Computed distance to the site's neighbours, change in volume per atom and density of states near the Fermi level for point defects in crystals that contain nitrogen

Each row is one of 9 point defects in crystals that contain nitrogen, and the columns give its distance to the site's neighbours, change in volume per atom and density of states near the Fermi level as calculated with r2SCAN using VASP.

```json
[
  {"crystal": "ZrTi3Nb2N6", "crystal structure": "P4/mmm", "defect": "16.7% C", "mean distance to neighbours (Å)": 2.1612, "change in volume (%)": 0.8, "DOS within 0.4 eV of the Fermi level (states/eV per atom)": 0.4},
  {"crystal": "Zr5HfN6", "crystal structure": "P-6m2", "defect": "5.56% C", "mean distance to neighbours (Å)": 2.2901, "change in volume (%)": 0.4, "DOS within 0.4 eV of the Fermi level (states/eV per atom)": 0.3},
  {"crystal": "MoN", "crystal structure": "P6_3/mmc", "defect": "6.25% O", "mean distance to neighbours (Å)": 2.2324, "change in volume (%)": 0.3, "DOS within 0.4 eV of the Fermi level (states/eV per atom)": 0.4},
  {"crystal": "TiN", "crystal structure": "rock salt", "defect": "12.5% Nb", "mean distance to neighbours (Å)": 2.1648, "change in volume (%)": 1.7, "DOS within 0.4 eV of the Fermi level (states/eV per atom)": 0.4},
  {"crystal": "In4SbP2N", "crystal structure": "Pmm2", "defect": "25% Sn", "mean distance to neighbours (Å)": 2.2865, "change in volume (%)": 1.3, "DOS within 0.4 eV of the Fermi level (states/eV per atom)": 0.1},
  {"crystal": "Ta2NbN3", "crystal structure": "P-62c", "defect": "25% V", "mean distance to neighbours (Å)": 2.1265, "change in volume (%)": -2.9, "DOS within 0.4 eV of the Fermi level (states/eV per atom)": 0.1},
  {"crystal": "Ga3AsN2", "crystal structure": "P3m1", "defect": "Si-doped, cell of 24 atoms", "mean distance to neighbours (Å)": 2.2778, "change in volume (%)": 4.9, "DOS within 0.4 eV of the Fermi level (states/eV per atom)": 0.1},
  {"crystal": "ZrHf5N6", "crystal structure": "P2/m", "defect": "8.33% C", "mean distance to neighbours (Å)": 2.2474, "change in volume (%)": 0.7, "DOS within 0.4 eV of the Fermi level (states/eV per atom)": 0.3},
  {"crystal": "Zr3HfN4", "crystal structure": "P-6m2", "defect": "O-doped, cell of 32 atoms", "mean distance to neighbours (Å)": 2.3221, "change in volume (%)": 0.0, "DOS within 0.4 eV of the Fermi level (states/eV per atom)": 0.3}
]
```

In this table, change in volume per atom and distance to the site's neighbours show no clear relation. The largest change in volume per atom in the table belongs to Si-doped Ga3AsN2 (4.9 %), the smallest to Ta2NbN3 with 25% V (-2.9 %).